The values below are calculated with LMBJ in VASP and cover the band gaps of 12 crystals of two elements. We use crystal structures that were previously relaxed with r2SCAN. We take the mean atomic mass from the formula, so it does not depend on the calculations.

| crystal | band gap (eV) | mean atomic mass (u) |
|---|---|---|
| CdO (wurtzite) | 1.8 | 64.2 |
| In2O3 (C2/m) | 3.1 | 55.5 |
| BeO (wurtzite) | 9.9 | 12.5 |
| GeC (P6_3mc) | 2.9 | 42.3 |
| CaO (rock salt) | 5.5 | 28.0 |
| BaO2 (I4/mmm) | 4.2 | 56.4 |
| Lu2O3 (C2/m) | 5.9 | 79.6 |
| CdSe (wurtzite) | 2.0 | 95.7 |
| Al2O3 (C2/m) | 6.8 | 20.4 |
| SnS (Cmcm) | 0.7 | 75.4 |
| Ga2O3 (C2/m) | 4.8 | 37.5 |
| GaSb (zinc blende) | 0.8 | 95.7 |

Of all crystals listed, BeO shows the largest band gap, at 9.9 eV, while SnS shows the smallest, at 0.7 eV. The mean atomic mass and the band gap run in opposite directions, with a higher mean atomic mass generally going with a smaller band gap. Lu2O3 departs from this trend: its mean atomic mass is higher than that of GeC (79.6 u against 42.3 u), yet its band gap is larger (5.9 eV against 2.9 eV). Crystals that contain oxygen, 8 in number, reach a mean band gap of 5.2 eV, while the others reach 1.6 eV.